Calculated minimum direct gaps for crystals of space group Fm-3m

We calculated the minimum direct gaps of 11 crystals of space group Fm-3m with PBE0@PBE, using GPAW 26.7.0. The results are listed below. Structure relaxation was done separately, with PBE, before these runs. No calculation is needed for the mean atomic mass, since the formula determines it.

| crystal | minimum direct gap (eV) | mean atomic mass (u) |
|---|---|---|
| Ca2SbPO6 | 5.08 | 32.9 |
| K2NbSbO6 | 4.62 | 38.9 |
| Sr2SbPO6 | 5.06 | 42.4 |
| Cs2SiF6 | 9.85 | 45.3 |
| Rb2TeF6 | 6.23 | 45.8 |
| Sr2HfGeO6 | 6.68 | 52.2 |
| Ba2SbPO6 | 4.89 | 52.3 |
| Cs2NaLaF6 | 9.57 | 54.2 |
| Cs2NaBiF6 | 7.36 | 61.2 |
| LiInTl2F6 | 6.02 | 64.5 |
| Tl3PBr6 | 1.77 | 112.4 |

No clear trend links the mean atomic mass to the minimum direct gap across these crystals. The minimum direct gap is largest for Cs2SiF6, at 9.85 eV, and smallest for Tl3PBr6, at 1.77 eV.